This table collects calculated band gaps for 9 crystals of space group Pm. The method throughout is vdW-DF-C09, and the program is SIESTA. Before these calculations, the structures had been relaxed with another method, r2SCAN. The mean atomic mass is not a result of the calculations. It follows directly from the chemical formula.

| crystal | mean atomic mass (u) | band gap (eV) |
|---|---|---|
| MgCd3S4 | 61 | 1.60 |
| Mg3Zn2CdO6 | 34 | 1.24 |
| MgHg3S4 | 94 | 0.43 |
| In3SbAsP | 95 | 0.00 |
| ZrNbRu2Si2 | 74 | 0.00 |
| Al8Sb3As2P3 | 51 | 0.64 |
| AlIn7Sb3As2P3 | 90 | 0.00 |
| Zr2TiWSi4 | 66 | 0.00 |
| MgZn3S4 | 44 | 2.49 |

A simple case is the series MgZn3S4 2.49 eV, MgCd3S4 1.60 eV, MgHg3S4 0.43 eV: one element steps down its group, and with every step the band gap falls. As a rule, crystals with a larger band gap have a lower mean atomic mass, though the tendency is not strict. Compare MgHg3S4 with Zr2TiWSi4: the band gap of MgHg3S4 is larger (0.43 eV against 0.00 eV), while its mean atomic mass is higher (94 u against 66 u). This runs against the tendency. Averaged over the 4 crystals that contain magnesium, the band gap is 1.44 eV, compared with 0.13 eV for the rest. Not all crystals in this list are known to be makeable, and calculations like these cannot settle that. Some exist only on paper.